## Crystals that contain germanium: effective hole mass and volume per atom

Below are 8 crystals that contain germanium. The columns give their effective hole mass and volume per atom. These values come from r2SCAN calculations in VASP.

| crystal | hole mass (mₑ) | volume per atom (Å³) |
|---|---|---|
| ZrGeO4 (Cmmm) | 1.70 | 11.2 |
| ZrHfSiGeO8 (I-4m2) | 2.69 | 11.2 |
| Hf3Si6Ge3N16 (P1) | 2.23 | 12.3 |
| Ti4NiPt3Ge4 (R3m) | 0.74 | 16.9 |
| ZrHfTiGeO8 (Pm) | 3.07 | 18.3 |
| Si11Ge (P3m1) | 0.25 | 20.3 |
| Si11Ge (P-4m2) | 0.21 | 20.3 |
| GeSn3Se4 (Imma) | 0.14 | 27.5 |

The effective hole mass mostly falls as the volume per atom grows. A few crystals may break this pattern. Compare ZrHfTiGeO8 with ZrGeO4. The volume per atom is larger for ZrHfTiGeO8, at 18.3 Å³ against 11.2 Å³. The effective hole mass of ZrHfTiGeO8, 3.07 mₑ, is nevertheless larger than that of ZrGeO4, 1.70 mₑ. The mean volume per atom is 13.6 Å³ for the 3 crystals that contain oxygen. It is 19.5 Å³ for the others.